Results for point defects in crystals that contain nickel: distance to the site's neighbours, change in volume per atom and density of states near the Fermi level

For 10 point defects in crystals that contain nickel, distance to the site's neighbours, change in volume per atom and density of states near the Fermi level were calculated with PBEsol in VASP. The table sums up what came out.

| crystal | crystal structure | defect | mean distance to neighbours (Å) | change in volume (%) | DOS within 0.4 eV of the Fermi level (states/eV per atom) |
|---|---|---|---|---|---|
| CoNi2Si6 | P-3m1 | 25% Fe | 2.300 | -0.27 | 0.3 |
| NiSi | P2_13 | 12.5% Cu | 2.463 | 1.88 | 0.4 |
| Ni2Si | Pnma | 12.5% Au | 2.654 | 6.75 | 0.4 |
| MnNiP | P-62m | 11.1% Se | 2.345 | 1.72 | 0.7 |
| TaCo3Ni3Mo | Amm2 | Ti-doped, cell of 32 atoms | 2.530 | -0.62 | 0.8 |
| Fe2NiPd | P4/mmm | 25% Co | 2.565 | -0.07 | 0.8 |
| Fe3Co2Ni7 | Pmm2 | 7.14% Pt | 2.526 | 2.12 | 0.8 |
| Fe2Ni | I4/mmm | 5.56% Co | 2.488 | 0.12 | 0.9 |
| LaFeNi4 | P-6m2 | 8.33% Co | 2.429 | -0.02 | 1.1 |
| Ni | fcc | Mn-doped, cell of 27 atoms | 2.454 | 0.62 | 1.5 |

There is no obvious pattern connecting change in volume per atom with distance to the site's neighbours in the table.